**Calculated shear modulus and lattice parameter a for crystals with the rock-salt structure**

The table lists the shear modulus and lattice parameter a of 12 crystals with the rock-salt structure, calculated with AM05 in SIESTA.

| crystal | shear modulus (GPa) | a (Å) |
|---|---|---|
| PbSe | 29 | 6.1598 |
| PbS | 32 | 5.9553 |
| LaS | 43 | 5.8366 |
| KH | 10 | 5.6968 |
| TaGe | 65 | 5.2065 |
| SrO | 62 | 5.1494 |
| InN | 102 | 4.6806 |
| HfC | 194 | 4.6047 |
| TaB | 177 | 4.5548 |
| HfN | 168 | 4.5027 |
| ScN | 166 | 4.4743 |
| TiN | 203 | 4.2138 |

In most cases, a crystal with a larger lattice parameter a has a lower shear modulus. The tendency does not hold for HfC and ScN: HfC has the larger lattice parameter a, 4.6047 Å against 4.4743 Å, but a higher shear modulus, 194 GPa against 166 GPa.